This table covers 7 hydrogen vacancies. For each crystal it gives defect formation energy and maximum atomic spin moment. The values come from r2SCAN calculations run in VASP 6.6.1.

| crystal | crystal structure | defect | defect formation energy (eV) | max. spin moment of an atom (μB) |
|---|---|---|---|---|
| LiHO | – | H vacancy, sheet, cell of 23 atoms | 2.91 | 0.7 |
| Sr2FeH6 | Fm-3m | H vacancy, cell of 35 atoms | 1.61 | 0.5 |
| LiHS | Pmc2_1 | H vacancy (site 1 of 2), cell of 23 atoms | 1.56 | 0.5 |
| CaMg3H8 | Immm | H vacancy (next to 1 Ca, 1 H and 2 Mg), cell of 23 atoms | 1.39 | 0.1 |
| MgH2 | Pbcn | H vacancy, cell of 23 atoms | 1.45 | 0.0 |
| RbH | rock salt | H vacancy, cell of 31 atoms | 0.99 | 0.0 |
| NaH | rock salt | H vacancy, cell of 53 atoms | 1.32 | 0.0 |

Of all crystals in the table, the H vacancy in LiHO has the highest defect formation energy, with 2.91 eV. The H vacancy in RbH has the lowest, with 0.99 eV. As a rule, the defect formation energy is higher in crystals whose maximum atomic spin moment is larger. The H vacancy in CaMg3H8 and the H vacancy in MgH2 are an example of an exception. Although the maximum atomic spin moment of the H vacancy in CaMg3H8 is larger, at 0.1 μB against 0.0 μB, its defect formation energy is lower, at 1.39 eV against 1.45 eV.

Each defect is neutral. Its energy is computed for exchange of atoms with the pure elements.